All entries in the table below, the elastic constant C44, minimum direct gap, transverse speed of sound and Poisson's ratio of 10 crystals that contain hydrogen, are results of calculations with PBEsol performed in the unnamed plane-wave code.

| crystal | C44 (GPa) | minimum direct gap (eV) | transverse speed of sound (km/s) | Poisson's ratio |
|---|---|---|---|---|
| Ba8Bi4H2O (I4/mmm) | 15.54 | 0.467 | 1.79 | 0.25 |
| Ba8As4H2O (I4/mmm) | 13.57 | 0.562 | 1.95 | 0.28 |
| RbGaSbH (P3m1) | 15.51 | 0.705 | 1.96 | 0.24 |
| Ba8Sb4H2O (I4/mmm) | 16.43 | 0.523 | 2.00 | 0.25 |
| H4NF (P6_3mc) | 5.55 | 6.475 | 2.48 | 0.41 |
| Sr2CaGa3Sn3H3 (R3) | 31.56 | 0.620 | 2.53 | 0.20 |
| LuHO2 (Pa-3) | 73.80 | 4.621 | 2.98 | 0.30 |
| Sr2CaGa3Si3H3 (R3) | 43.16 | 0.843 | 3.34 | 0.19 |
| ScHO2 (Pa-3) | 82.02 | 4.099 | 4.93 | 0.29 |
| AlHO2 (Pa-3) | 137.04 | 5.420 | 6.37 | 0.22 |

The minimum direct gap spans a range from 0.467 eV for Ba8Bi4H2O to 6.475 eV for H4NF. The minimum direct gap and the transverse speed of sound broadly go together: where the minimum direct gap is larger, the transverse speed of sound is usually higher as well. Compare H4NF with Sr2CaGa3Si3H3. Although H4NF has the larger minimum direct gap (6.475 eV versus 0.843 eV), its transverse speed of sound of 2.48 km/s is lower than that of Sr2CaGa3Si3H3, which is 3.34 km/s. In the series Ba8As4H2O 0.562 eV, Ba8Sb4H2O 0.523 eV, Ba8Bi4H2O 0.467 eV, only one element changes, moving down a group of the periodic table, and the minimum direct gap falls at every step.